## Crystals of three elements: shear modulus, elastic constant C13 and elastic constant C11

Using UPET 0.3.1 and PET-OMat-S, the shear modulus, elastic constant C13 and elastic constant C11 were calculated for 8 crystals of three elements, as listed in the table below.

```
crystal   structure  shear modulus (GPa)  C13 (GPa)  C11 (GPa)
CdPbTe2        R-3m                14.95      31.54      58.94
Li4GaH4        I4/m                34.51      17.35      66.18
Al3As2P        P3m1                41.88      35.83     134.88
Ta3NbAl8       P3m1                76.78      87.49     251.40
ZrNbO4        P-4m2                66.07      60.48     338.19
Rh4PbAs        R-3m                26.86     137.26     172.88
GePb4C3       P-4m2                30.08      49.79     109.89
MnCo6Ni5       P3m1                91.58      73.26     300.37
```

As a rule, the elastic constant C11 and the shear modulus go up together here, though not in every case. It does not hold for Rh4PbAs and Li4GaH4. Here the crystal with the higher elastic constant C11, Rh4PbAs (172.88 GPa against 66.18 GPa), is also the one whose shear modulus is lower (26.86 GPa against 34.51 GPa). Looking at the shear modulus, CdPbTe2 is at the low end of the table with 14.95 GPa and MnCo6Ni5 at the high end with 91.58 GPa.